# Formation energy and maximum zone-centre phonon frequency without LO shift across a set of crystals that contain strontium

Calculations with MACE-MPA-0 in MACE provide the formation energy and maximum zone-centre phonon frequency without LO shift of the 8 crystals that contain strontium gathered in the table below.

| crystal | structure | formation energy (eV/atom) | max. phonon at Γ, no LO shift (cm⁻¹) |
|---|---|---|---|
| BaSrFeBiSe6 | F-43m | −0.749 | 166.16 |
| BaSrSn2Se6 | Imm2 | −0.912 | 157.30 |
| SrMgPt6O8 | Pm-3 | −1.082 | 509.78 |
| Sr2Sb2S3O2 | C2/m | −1.604 | 612.25 |
| Sr2ZrRuO6 | I4/m | −2.665 | 720.30 |
| SrCaO2 | R-3m | −2.947 | 428.66 |
| SrZr2SnO6 | Pmm2 | −2.969 | 700.57 |
| Sr2ZrHfO6 | I4/m | −3.472 | 775.02 |

The formation energies range from −3.472 eV/atom for Sr2ZrHfO6 up to −0.749 eV/atom for BaSrFeBiSe6. A tendency can be seen between the two properties, in that a higher maximum zone-centre phonon frequency without LO shift usually comes with a lower formation energy. The tendency does not hold everywhere. Compared with SrCaO2, Sr2Sb2S3O2 has the higher maximum zone-centre phonon frequency without LO shift (612.25 cm⁻¹ against 428.66 cm⁻¹) but a formation energy that is higher, −1.604 eV/atom against −2.947 eV/atom. Grouping the crystals shows a mean formation energy of −3.035 eV/atom for the 3 that contain zirconium, set against −1.459 eV/atom for all the others.

The calculations leave open whether all of the crystals considered can be made, and a number of them exist only on paper.